Computed density and volume per atom of crystals of space group P6_3/mmc

For 11 crystals of space group P6_3/mmc, the density and volume per atom were calculated at the PBE level in VASP. The results are tabulated below. No calculation was needed for the mean atomic mass, which followed from the formula.

| crystal | density (g/cm³) | mean atomic mass (u) | volume per atom (Å³) |
|---|---|---|---|
| Rh2Ir | 15.46 | 132.68 | 14.2 |
| WC | 15.34 | 97.93 | 10.6 |
| VHg2 | 12.76 | 150.71 | 19.6 |
| HgMo3 | 12.01 | 122.11 | 16.9 |
| TaGaMo3 | 9.70 | 107.70 | 18.4 |
| TlBH | 8.85 | 72.07 | 13.5 |
| LaC | 5.25 | 75.46 | 23.9 |
| YN | 4.96 | 51.46 | 17.2 |
| BaB | 4.61 | 74.07 | 26.7 |
| Sr3Ru | 3.84 | 90.98 | 39.3 |
| Mg3S2 | 2.18 | 27.41 | 20.9 |

The volume per atom was largest for Sr3Ru (39.3 Å³) and smallest for WC (10.6 Å³). Crystals with a larger volume per atom generally had a lower density. Against the tendency, VHg2 shows a larger volume per atom than TlBH (19.6 Å³ vs. 13.5 Å³), while its density is higher (12.76 g/cm³ vs. 8.85 g/cm³). The density ranking was explained by atomic mass. VHg2 took up more volume per atom than TlBH but had heavier atoms on average (150.71 u against 72.07 u), and density is mean atomic mass over volume per atom. The tendency also failed for BaB compared with Mg3S2. The volume per atom was larger for BaB, at 26.7 Å³ against 20.9 Å³ for Mg3S2, and yet the density of BaB, at 4.61 g/cm³, was higher than the 2.18 g/cm³ of Mg3S2. BaB was the denser of the two even though its volume per atom was larger. Its atoms were heavier on average, 74.07 u against 27.41 u for Mg3S2, and since density is mean atomic mass over volume per atom, this accounted for the difference. HgMo3 (16.9 Å³) and YN (17.2 Å³) were nearly equal in volume per atom. The density, however, was 12.01 g/cm³ for HgMo3 and 4.96 g/cm³ for YN.